### Films with (11-20) faces: band gap, electron affinity and ionisation energy

This table lists the band gap, electron affinity and ionisation energy of 10 films with (11-20) faces. The values were calculated with HSE06 in VASP. A relaxation with r2SCAN was done first. The calculations here use the resulting structures.

| crystal | crystal structure | film | band gap (eV) | electron affinity (eV) | ionisation energy (eV) |
|---|---|---|---|---|---|
| Al3BiSbAs(11-20) | P3m1 | 6.4 Å | 0.640 | 4.62 | 5.3 |
| AlGa3InP5(11-20) | R3m | 5.9 Å | 1.192 | 4.70 | 5.9 |
| Al2GaSb3(11-20) | P3m1 | 8.7 Å | 1.351 | 3.85 | 5.2 |
| Al2SbAs(11-20) | P3m1 | 10.4 Å | 1.711 | 3.71 | 5.4 |
| InSb(11-20) | wurtzite | 4.6 Å | 1.997 | 3.42 | 5.4 |
| Al3GaBiAs3(11-20) | R3m | 4.1 Å | 2.298 | 3.38 | 5.7 |
| NaYbS2(11-20) | R-3m | 7.7 Å | 3.589 | 2.15 | 5.7 |
| MgZnO2(11-20) | P3m1 | 6.5 Å | 3.863 | 2.98 | 6.8 |
| LiSbO3(11-20) | R-3 | 10.4 Å | 3.935 | 4.61 | 8.5 |
| MgScGaO4(11-20) | R3m | 6.6 Å | 4.741 | 2.15 | 6.9 |

The ionisation energy and the band gap seem to rise together. There may be exceptions to this. The trend does not hold for AlGa3InP5(11-20) and InSb(11-20). AlGa3InP5(11-20) has an ionisation energy of 5.9 eV, while InSb(11-20) has 5.4 eV. However, AlGa3InP5(11-20) has a band gap of 1.192 eV, which is smaller than the 1.997 eV of InSb(11-20).